The following 16 crystals of four elements were calculated with WC in GPAW, and the table gives their density and volume per atom. The column of mean atomic mass is included for reference and is determined by composition alone.

| crystal | structure | density (g/cm³) | mean atomic mass (u) | volume per atom (Å³) |
|---|---|---|---|---|
| Ca2MgPN | P4/mmm | 2.70 | 30 | 18.40 |
| LiGaSeS | I2_12_12_1 | 3.61 | 47 | 21.59 |
| Al2TeSeS | Cc | 3.69 | 59 | 26.32 |
| Al4Sb2AsP | I-4 | 3.78 | 57 | 25.09 |
| Mg3HgSe2S2 | P3m1 | 4.10 | 62 | 25.10 |
| AlGaSbP | P3m1 | 4.21 | 62 | 24.61 |
| LiIn2AgS4 | I-4 | 4.22 | 59 | 23.23 |
| BeCdSeS | P3m1 | 4.70 | 58 | 20.55 |
| GaIn3SbP3 | R3m | 5.01 | 79 | 26.05 |
| Cd2Sn2AsP3 | C2 | 5.10 | 79 | 25.67 |
| Al2GaInN4 | P-42m | 5.11 | 37 | 11.96 |
| Sr2ZrTiO6 | P4mm | 5.23 | 41 | 13.03 |
| Sr6SnPbO2 | Fm-3m | 5.49 | 88 | 26.75 |
| In2AgAuS4 | I-4 | 5.78 | 83 | 23.82 |
| BaSrZr2O6 | Fm-3m | 5.84 | 50 | 14.32 |
| GaBSbN | P3m1 | 5.97 | 54 | 15.04 |

In this table the volume per atom is largest for Sr6SnPbO2 and smallest for Al2GaInN4, with values of 26.75 Å³ and 11.96 Å³. The volume per atom and the mean atomic mass broadly rise together: a larger volume per atom usually comes with a higher mean atomic mass. A counterexample is Al2TeSeS against In2AgAuS4: its volume per atom is larger (26.32 Å³ against 23.82 Å³), but its mean atomic mass of 59 u is lower than the 83 u of In2AgAuS4. A similar volume per atom does not imply a similar mean atomic mass: Al2TeSeS and Sr6SnPbO2 have volumes per atom of 26.32 Å³ and 26.75 Å³, but mean atomic masses of 59 u and 88 u. Splitting the table by whether the crystals contain nitrogen gives mean volumes per atom of 15.13 Å³ for those 3 crystals and 22.78 Å³ for the others.